Here we turn to 13 crystals that contain carbon. Their extinction coefficient at 193 nm, onset of strong absorption, refractive index at 589 nm and median optical transition energy, as listed in the table, come from calculations with r2SCAN (shifted to the HSE06 gap) performed in VASP.

```json
[
  {"crystal": "CuCNO", "structure": "P6_3mc", "extinction coefficient at 193 nm": 1.0, "onset of absorption above 10 per μm (eV)": 4.884, "refractive index at 589 nm": 1.932, "median optical transition energy (eV)": 9.2},
  {"crystal": "ZnCN2", "structure": "R-3m", "extinction coefficient at 193 nm": 1.6, "onset of absorption above 10 per μm (eV)": 5.410, "refractive index at 589 nm": 2.139, "median optical transition energy (eV)": 8.5},
  {"crystal": "CdCN2", "structure": "R-3m", "extinction coefficient at 193 nm": 1.2, "onset of absorption above 10 per μm (eV)": 5.230, "refractive index at 589 nm": 2.034, "median optical transition energy (eV)": 8.5},
  {"crystal": "ZnCdC2N4", "structure": "P-3m1", "extinction coefficient at 193 nm": 1.4, "onset of absorption above 10 per μm (eV)": 5.205, "refractive index at 589 nm": 2.093, "median optical transition energy (eV)": 8.4},
  {"crystal": "YScC3N6", "structure": "Cm", "extinction coefficient at 193 nm": 1.3, "onset of absorption above 10 per μm (eV)": 4.288, "refractive index at 589 nm": 2.231, "median optical transition energy (eV)": 7.8},
  {"crystal": "ScInC3N6", "structure": "Cm", "extinction coefficient at 193 nm": 1.1, "onset of absorption above 10 per μm (eV)": 3.695, "refractive index at 589 nm": 2.298, "median optical transition energy (eV)": 7.5},
  {"crystal": "Al4C3", "structure": "R-3m", "extinction coefficient at 193 nm": 2.3, "onset of absorption above 10 per μm (eV)": 4.227, "refractive index at 589 nm": 2.725, "median optical transition energy (eV)": 6.9},
  {"crystal": "CuCSN", "structure": "P6_3mc", "extinction coefficient at 193 nm": 1.2, "onset of absorption above 10 per μm (eV)": 4.195, "refractive index at 589 nm": 2.216, "median optical transition energy (eV)": 6.7},
  {"crystal": "CuSeCN", "structure": "P6_3mc", "extinction coefficient at 193 nm": 1.2, "onset of absorption above 10 per μm (eV)": 4.228, "refractive index at 589 nm": 2.190, "median optical transition energy (eV)": 6.7},
  {"crystal": "Al3GaC3", "structure": "Pm", "extinction coefficient at 193 nm": 2.3, "onset of absorption above 10 per μm (eV)": 4.080, "refractive index at 589 nm": 2.830, "median optical transition energy (eV)": 6.7},
  {"crystal": "AlGa7C6", "structure": "Pm", "extinction coefficient at 193 nm": 2.1, "onset of absorption above 10 per μm (eV)": 3.274, "refractive index at 589 nm": 3.221, "median optical transition energy (eV)": 5.9},
  {"crystal": "CuTeCN", "structure": "P6_3mc", "extinction coefficient at 193 nm": 1.2, "onset of absorption above 10 per μm (eV)": 3.829, "refractive index at 589 nm": 2.310, "median optical transition energy (eV)": 5.9},
  {"crystal": "Ga4C3", "structure": "R-3m", "extinction coefficient at 193 nm": 2.1, "onset of absorption above 10 per μm (eV)": 3.173, "refractive index at 589 nm": 3.291, "median optical transition energy (eV)": 5.8}
]
```

A higher onset of strong absorption generally goes along with a lower refractive index at 589 nm in this table. A comparison of ZnCN2 with CuCNO runs the other way. With 5.410 eV against 4.884 eV, the onset of strong absorption of ZnCN2 is higher, while its refractive index at 589 nm, 2.139 against 1.932, is higher. At the upper end of the refractive index at 589 nm values stands Ga4C3 with 3.291. The lower end is held by CuCNO, with 1.932.